Using PBEsol as implemented in Quantum ESPRESSO, we computed the formation energy and lattice parameter a of 11 crystals with the cubic perovskite structure. The table below summarizes these values.

\begin{tabular}{lrr}
\hline
crystal & formation energy (eV/atom) & a (Å) \\
\hline
CaNbO3 & -2.83 & 3.98 \\
BaAgF3 & -2.33 & 4.49 \\
CsPbI3 & -1.17 & 6.26 \\
TiSnO3 & -2.30 & 3.90 \\
CaFeH3 & -0.40 & 3.46 \\
RbGeBr3 & -1.22 & 5.43 \\
SrPbO3 & -1.68 & 4.22 \\
CsZnH3 & -0.02 & 4.02 \\
AlInO3 & -1.92 & 3.68 \\
HfSnO3 & -2.50 & 4.10 \\
ZrSnO3 & -2.39 & 4.13 \\
\hline
\end{tabular}

The formation energy ranges from -2.83 eV/atom for CaNbO3 up to -0.02 eV/atom for CsZnH3. The lattice parameter a does not follow the formation energy in any evident way across this set. In the series TiSnO3 -2.30 eV/atom, ZrSnO3 -2.39 eV/atom, HfSnO3 -2.50 eV/atom, where one element is replaced by the next one down its group, the formation energy falls at each step. Of the entries, 6 crystals contain oxygen, and their mean formation energy is -2.27 eV/atom, whereas the remaining crystals average -1.03 eV/atom.